Calculated maximum zone-centre phonon frequency without LO shift, density and mean nearest-neighbour distance for crystals that contain phosphorus

Here we compare maximum zone-centre phonon frequency without LO shift, density and mean nearest-neighbour distance for 8 crystals that contain phosphorus. The values come from calculations with PBE, run in GPAW 26.7.0.

```
crystal          max. phonon at Γ, no LO shift (cm⁻¹)  density (g/cm³)  mean nearest-neighbour distance (Å)
Al4PN3 (P-43m)                                 560.54              2.9                               2.0079
GaInAsP (R3m)                                  308.18              4.8                               2.5101
SnP (rock salt)                                117.67              5.7                               2.7917
YCoCuP2 (I-4m2)                                364.34              6.3                               2.4344
Al2PN (R3m)                                    628.72              2.7                               2.0443
InTlAsP (Pmm2)                                 278.86              6.1                               2.6304
YAu2P2 (I4/mmm)                                313.81              9.5                               2.6270
TaNbPC (P-6m2)                                 542.12              8.0                               2.3323
```

The largest mean nearest-neighbour distance belongs to SnP (2.7917 Å). The smallest mean nearest-neighbour distance belongs to Al4PN3 (2.0079 Å). Mean nearest-neighbour distance and maximum zone-centre phonon frequency without LO shift tend to move in opposite directions. Where the mean nearest-neighbour distance is larger, the maximum zone-centre phonon frequency without LO shift is mostly lower. Take Al2PN and Al4PN3. Al2PN has the larger mean nearest-neighbour distance, 2.0443 Å against 2.0079 Å. But its maximum zone-centre phonon frequency without LO shift is higher, 628.72 cm⁻¹ against 560.54 cm⁻¹.